# Point defects in crystals that contain gallium: change in volume per atom, maximum gap near the Fermi level and distance to the site's neighbours

Listed below are 9 point defects in crystals that contain gallium together with their change in volume per atom, maximum gap near the Fermi level and distance to the site's neighbours, as calculated in GPAW at the WC level.

```
crystal	crystal structure	defect	change in volume (%)	max. gap near the Fermi level (eV)	mean distance to neighbours (Å)
GaN	zinc blende	Si-doped, cell of 32 atoms	-0.48	1.6	1.7912
GaAl3N4	P3m1	Ge-doped, cell of 32 atoms	0.81	3.0	1.9489
Ga3InN4	P3m1	6.25% O	0.86	0.3	2.0649
GaAs	zinc blende	Si-doped, cell of 32 atoms	0.40	0.3	2.4106
Ga4As3P	Pm	16.7% Ge	0.12	0.3	2.4340
Al5GaAs3P3	P3m1	8.33% S	-0.79	0.7	2.4399
Ga2AsP	R3m	S-doped, cell of 32 atoms	0.39	0.6	2.4655
Ga3AlAs4	P-42m	Ge-doped, −1.2% biaxial strain in the (001) plane, cell of 32 atoms	0.74	0.5	2.4978
GaP	zinc blende	Sn-doped, cell of 32 atoms	1.75	1.3	2.5251
```

Knowing the distance to the site's neighbours of a crystal here tells us little about its maximum gap near the Fermi level. Of the crystals in the table, 5 contain arsenic. Their maximum gap near the Fermi level averages 0.5 eV, against 1.6 eV for the others.